Net spin moment per atom, density of states near the Fermi level and degree of spin polarisation near the Fermi level across crystals of two elements

The numbers below are calculated, not measured. They give net spin moment per atom, density of states near the Fermi level and degree of spin polarisation near the Fermi level for 6 crystals of two elements, from PBEsol+U runs in VASP 6.6.1. The structures were relaxed with PBEsol before these calculations. The mean atomic mass isn't a calculated result. It follows from the formula.

```
crystal  structure  net moment per atom (μB)  DOS within 0.2 eV of the Fermi level (states/eV per atom)  degree of spin polarisation (%)  mean atomic mass (u)
VO2         rutile                       0.3                                                       0.50                            100.0                  27.6
CrO2      P4_2/mnm                       0.7                                                       0.13                            100.0                  28.0
FeF2        rutile                       1.3                                                       0.45                            100.0                  31.3
ErTa       WC type                       1.5                                                       1.04                              6.3                 174.1
ErNb       WC type                       1.5                                                       1.20                              5.8                 130.1
Gd2C          R-3m                       5.1                                                       0.61                              0.4                 108.8
```

The highest density of states near the Fermi level in the table belongs to ErNb (1.20 states/eV per atom). The lowest belongs to CrO2 (0.13 states/eV per atom). Crystals with a higher density of states near the Fermi level mostly have a higher mean atomic mass as well. It's a tendency, not a rule. Compare VO2 with CrO2. VO2 has a higher density of states near the Fermi level (0.50 states/eV per atom against 0.13 states/eV per atom). Its mean atomic mass, though, is lower: 27.6 u against 28.0 u.